For 10 crystals of space group Aem2, the table gives the density and mean nearest-neighbour distance as calculated with PBE in the unnamed code. Mean atomic masses are obtained from the formulas alone and are not results of the calculations.

| crystal | mean atomic mass (u) | density (g/cm³) | mean nearest-neighbour distance (Å) |
|---|---|---|---|
| YMgScO4 | 31.7 | 4.3 | 2.02 |
| Ta3Se2 | 140.2 | 9.6 | 2.60 |
| MgZnCdHgSe4 | 89.8 | 5.4 | 2.56 |
| AlGaAg2Se4 | 78.5 | 5.1 | 2.46 |
| In4SbAs2P | 95.2 | 5.2 | 2.67 |
| Al3In3Sb2AsP3 | 69.7 | 4.3 | 2.52 |
| GaAuGeTe4 | 121.4 | 6.3 | 2.67 |
| Ta3O2 | 115.0 | 13.2 | 2.19 |
| CdGeAs2 | 83.7 | 5.3 | 2.50 |
| AlCuSiSe4 | 62.1 | 4.4 | 2.34 |

Crystals with a higher density tend to have a higher mean atomic mass. Against this tendency, MgZnCdHgSe4 has a higher density than In4SbAs2P (5.4 g/cm³ and 5.2 g/cm³) and still a lower mean atomic mass (89.8 u and 95.2 u). In4SbAs2P is less dense than MgZnCdHgSe4 despite its heavier atoms because they take up more room, 30.400 Å³ per atom against 27.585 Å³.